Calculated substitution energy, density of states near the Fermi level and change in volume per atom of point defects in crystals that contain silicon

Using VASP with BEEF-vdW, I calculated the substitution energy, density of states near the Fermi level and change in volume per atom of 7 point defects in crystals that contain silicon, and these are the values.

```
crystal   crystal structure                      defect  substitution energy (eV)  DOS within 0.4 eV of the Fermi level (states/eV per atom)  change in volume (%)
AlCo2Si2              P-3m1  Ge-doped, cell of 45 atoms                      0.72                                                       0.36                   0.6
PtSi                   Pnma  Zr-doped, cell of 32 atoms                      0.61                                                       0.32                   1.1
Si4GeC2                 R3m  Al-doped, cell of 42 atoms                      0.77                                                       0.19                   0.0
CoSi2              fluorite  Pt-doped, cell of 24 atoms                      0.89                                                       0.40                   2.0
Nb2Si3C5               P3m1   B-doped, cell of 40 atoms                      0.91                                                       0.35                   0.6
HfNi2Si2             I4/mmm  Sn-doped, cell of 25 atoms                      2.17                                                       0.56                   3.5
NiSi2              fluorite  Pb-doped, cell of 48 atoms                      5.88                                                       0.38                   5.4
```

The largest change in volume per atom I found is that of Pb-doped NiSi2 (5.4 %). The smallest change in volume per atom is that of Al-doped Si4GeC2 (0.0 %). As a tendency, I see a higher density of states near the Fermi level in the crystals whose change in volume per atom is larger. This does not hold for Zr-doped PtSi and Ge-doped AlCo2Si2. With 1.1 % against 0.6 %, Zr-doped PtSi has the larger change in volume per atom, yet its density of states near the Fermi level is lower: 0.32 states/eV per atom against 0.36 states/eV per atom.